## Maximum zone-centre phonon frequencies without LO shift computed for a set of crystals of space group Cm

Below are the calculated maximum zone-centre phonon frequencies without LO shift of 13 crystals of space group Cm. The calculations used PET-OMAD-S as implemented in UPET. The mean atomic mass depends only on the formula of a crystal and is therefore not part of the calculated results.

```
crystal,mean atomic mass (u),"max. phonon at Γ, no LO shift (cm⁻¹)"
Ga2InBi2As,124.52,229.6
In3Sb3As2P4,81.96,311.0
SiPb2C,113.62,753.1
AlIn2As2N,70.08,667.6
CdPbSe2,119.39,157.1
In5AsP2N2,73.90,523.5
MgHgS2,72.25,346.8
TiTa2Nb2C5,65.56,685.0
TaNbN2,75.47,583.0
Si5GeC4,26.11,806.1
Si4SnC5,29.11,845.8
SbAsTe2S,96.79,243.5
Al3B3P2N4,19.28,1327.3
```

There is a general tendency for a higher mean atomic mass to go with a lower maximum zone-centre phonon frequency without LO shift. The tendency does not hold for SiPb2C and MgHgS2. Although the mean atomic mass of SiPb2C is higher (113.62 u compared with 72.25 u), its maximum zone-centre phonon frequency without LO shift of 753.1 cm⁻¹ is higher than the 346.8 cm⁻¹ of MgHgS2.